### Worked example: density, lattice parameter a and formation energy of crystals of space group P4mm that contain ruthenium

The table below lists the density, lattice parameter a and formation energy of 10 crystals of space group P4mm that contain ruthenium, all calculated with SevenNet-0 in SevenNet 0.13.0.

```
crystal,density (g/cm³),a (Å),formation energy (eV/atom)
BaZrRuPbO6,7.3,4.13,-2.103
SrCaRuSnO6,5.5,4.00,-1.943
BaSrTiRuO6,6.1,3.99,-2.472
SrRu2PbO6,7.7,3.99,-1.356
Co3Ni3Ru2,10.0,3.58,0.099
AlGaCoRu,8.3,2.96,-0.513
Al2CoPtRu2,10.5,2.95,-0.492
Al3CoNiRu,6.7,2.93,-0.704
NiAgRu2,10.8,2.78,0.244
CoNiPtRu,13.6,2.64,0.030
```

On the whole, the formation energy decreases as the lattice parameter a increases. Check Co3Ni3Ru2 and Al3CoNiRu for yourself. Co3Ni3Ru2 has the larger lattice parameter a (3.58 Å, against 2.93 Å for Al3CoNiRu), yet its formation energy (0.099 eV/atom) is higher than that of Al3CoNiRu (-0.704 eV/atom). Of the crystals in the table, 4 contain oxygen. Their mean lattice parameter a is 4.03 Å, compared with 2.97 Å for all the others.